**Data on maximum atomic spin moments for crystals that contain germanium**

This table contains calculated maximum atomic spin moments for 8 crystals that contain germanium. Method: PBEsol. Program: FLEUR. The mean atomic mass is not a calculated result. It follows from the chemical formula.

```
crystal     structure  max. spin moment of an atom (μB)  mean atomic mass (u)
Mn2Al2SiGe     P4/nmm                               1.9                  44.1
FeSiGe         I4/mmm                               0.0                  52.2
Co3SiGe         P-6m2                               0.8                  55.5
Mn3Ge        P6_3/mmc                               1.4                  59.4
LiFe6Ge3Sn        R3m                               1.8                  61.7
EuIn2SiGe        I4mm                               6.7                  96.5
CrFeIr4Ge2       R-3m                               2.9                 127.7
Eu4AgAuGe2     P4/mmm                               6.7                 132.2
```

Where the mean atomic mass is higher, the maximum atomic spin moment is mostly larger as well. The tendency does not hold in every case. Compare Co3SiGe and Mn2Al2SiGe: the former has the higher mean atomic mass (55.5 u against 44.1 u), but its maximum atomic spin moment is smaller (0.8 μB against 1.9 μB).